### Films with (001) faces, calculated minimum direct gap, ionisation energy and electron affinity

The following table gives minimum direct gap, ionisation energy and electron affinity for 6 films with (001) faces. These are calculated values, obtained with PySCF at the PBE level. The geometries used here are those obtained from an earlier relaxation with PBEsol.

| crystal | crystal structure | film | minimum direct gap (eV) | ionisation energy (eV) | electron affinity (eV) |
|---|---|---|---|---|---|
| SnS2(001) | Fd-3m | 7.8 Å | 1.0 | 5.892 | 4.883 |
| CsI(001) | rock salt | 7.6 Å | 4.0 | 5.420 | 1.412 |
| Ge(001) | diamond | 7.1 Å, H-capped | 1.5 | 5.012 | 3.482 |
| RuSe2(001) | Pa-3 | 11.9 Å | 0.5 | 4.933 | 4.461 |
| CaS(001) | rock salt | 11.3 Å | 2.5 | 4.879 | 2.382 |
| PbS(001) | rock salt | 14.8 Å | 0.7 | 4.167 | 3.427 |

The minimum direct gap ranges from 0.5 eV for RuSe2(001) to 4.0 eV for CsI(001). On the whole, crystals with a larger electron affinity have a smaller minimum direct gap. SnS2(001) and RuSe2(001) are an exception: the electron affinity of SnS2(001) is larger (4.883 eV against 4.461 eV), but its minimum direct gap of 1.0 eV is larger than that of RuSe2(001) (0.5 eV).